**Calculated minimum optical phonon frequency, mean nearest-neighbour distance and density of states near the Fermi level of crystals of space group Pmma**

The table below lists the minimum optical phonon frequency, mean nearest-neighbour distance and density of states near the Fermi level of 14 crystals of space group Pmma, all calculated with PBEsol in the unnamed code.

```
crystal,min. optical phonon at Γ (cm⁻¹),mean nearest-neighbour distance (Å),DOS within 0.2 eV of the Fermi level (states/eV per atom)
TaMoN2,138,2.17,0.43
TaNbN2,136,2.19,0.19
TaNbC2,117,2.22,0.39
IrMo,111,2.70,0.67
ZrTaN2,108,2.22,0.40
CoMo,97,2.56,0.89
VPt,95,2.65,0.96
RuMo,79,2.67,1.22
TiPd,78,2.71,1.18
NiMo,73,2.57,0.89
NiW,58,2.59,0.75
TiIr,47,2.65,0.85
TaNbP2,-43,2.52,0.58
AgMo,-107,2.66,0.82
```

The mean nearest-neighbour distance and the density of states near the Fermi level follow each other fairly well. A larger mean nearest-neighbour distance usually means a higher density of states near the Fermi level. Not every crystal fits, though. IrMo has a mean nearest-neighbour distance of 2.70 Å against 2.56 Å for CoMo, but its density of states near the Fermi level, at 0.67 states/eV per atom, is lower than the 0.89 states/eV per atom of CoMo. Among these crystals, RuMo has the highest density of states near the Fermi level, at 1.22 states/eV per atom, while TaNbN2 has the lowest density of states near the Fermi level, at 0.19 states/eV per atom. The mean density of states near the Fermi level is 0.40 states/eV per atom among the 5 crystals that contain tantalum and 0.91 states/eV per atom among the rest.

If a phonon frequency in this table is negative, read it as imaginary. In that case the structure is not stable as it stands.